### Lattice parameter a and formation energy in crystals of space group Pmmm that contain molybdenum, computed values

This table holds the lattice parameter a and formation energy of 8 crystals of space group Pmmm that contain molybdenum. The numbers come from PBE calculations run in SIESTA 5.4.2.

```
crystal,a (Å),formation energy (eV/atom)
Nb2WMoO8,2.83,-2.224
Ir2WMoO8,3.05,-1.392
ZrTi2MoSi4,3.61,-0.420
Hf2VMoSi4,3.68,-0.257
CoNiIrMo,3.67,-0.069
AlNiCuMo,3.69,-0.050
AlNi2Cu2IrMo2,3.68,0.038
NiCuIrMo,3.67,0.097
```

The lattice parameter a is largest for AlNiCuMo (3.69 Å) and smallest for Nb2WMoO8 (2.83 Å). Crystals with a larger lattice parameter a tend to have a higher formation energy as well. Take Hf2VMoSi4 and NiCuIrMo. The lattice parameter a of Hf2VMoSi4 is larger (3.68 Å vs. 3.67 Å), but its formation energy is lower (-0.257 eV/atom vs. 0.097 eV/atom). This goes against the trend. Take the 4 crystals that contain nickel. On average, their lattice parameter a is 3.68 Å. The other crystals average 3.29 Å. Whether all of these crystals can be made is not clear from these calculations. Some of them exist only on paper.